**Calculated values: density of states near the Fermi level and volume per atom of crystals that contain molybdenum**

Each of the 18 crystals that contain molybdenum below is given with its density of states near the Fermi level and volume per atom. These were calculated with PBE in GPAW.

```
crystal,structure,DOS within 0.2 eV of the Fermi level (states/eV per atom),volume per atom (Å³)
Mo2SiGe3,Amm2,0.19,14.91
NbW2Mo,Pm,0.43,16.41
WMoN2,Pnnm,0.44,10.10
WMo4As3P2,Cm,0.46,15.66
NbWMo,Cmcm,0.47,16.55
TaNbMo2P4,Imm2,0.49,15.24
MoSb,WC type,0.51,19.92
TaMo2,CdI2 type,0.53,16.51
HfMo2,cubic Laves,0.54,18.08
VMo3P4,Pmm2,0.56,14.29
ZrVMo2Si4,Pmm2,0.59,15.41
WMo3,Cmme,0.61,15.86
Mo6SnPb,Pm-3,0.62,17.01
NbMo3SiC3,Immm,0.72,11.99
Ir3Mo,P-6m2,0.89,14.71
VMoCl2F6,Fm-3m,1.12,13.60
Nb3AlPtMo3,R3,1.23,16.41
NiRhMo6,Pm-3,1.26,15.01
```

The density of states near the Fermi level does not follow the volume per atom in any clear way. The density of states near the Fermi level ranges from 0.19 states/eV per atom for Mo2SiGe3 to 1.26 states/eV per atom for NiRhMo6.